Table of densities of states near the Fermi level, crystals that contain cadmium

The table lists 15 crystals that contain cadmium with their densities of states near the Fermi level, calculated with PBEsol in Elk. Prior to these calculations, all structures had been relaxed with r2SCAN. Unlike the other columns, the mean atomic mass is fixed by the formula.

```
crystal          structure  DOS within 0.2 eV of the Fermi level (states/eV per atom)  mean atomic mass (u)
CdO              rock salt                                                      0.255                    64
ZnCdO2               P-6m2                                                      0.025                    52
CdSnS2              P4/mmm                                                      0.190                    74
Cd3Te2Se             P-6m2                                                      0.331                   112
LaCd             CsCl type                                                      1.356                   126
Zn2CdSb2             P-3m1                                                      0.265                    97
CdTiO3    cubic perovskite                                                      0.018                    42
La2CdRh2            P4/mbm                                                      0.692                   119
CdTe             rock salt                                                      0.450                   120
CdO              CsCl type                                                      0.314                    64
CdTe             NiAs type                                                      0.266                   120
LiCdAuSn             F-43m                                                      0.263                   109
CdAg             CsCl type                                                      0.261                   110
Cd2SO               P4/mmm                                                      0.015                    68
LiCd2Ge              F-43m                                                      0.427                    76
```

Density of states near the Fermi level: maximum for LaCd (1.356 states/eV per atom), minimum for Cd2SO (0.015 states/eV per atom). As a rule, the mean atomic mass rises with the density of states near the Fermi level in this table. Against the tendency, the mean atomic mass of CdO (CsCl type) is lower than that of CdAg (64 u against 110 u), although CdO (CsCl type) has the higher density of states near the Fermi level (0.314 states/eV per atom against 0.261 states/eV per atom). Mean density of states near the Fermi level: 0.125 states/eV per atom for the 5 crystals that contain oxygen, 0.450 states/eV per atom for all others.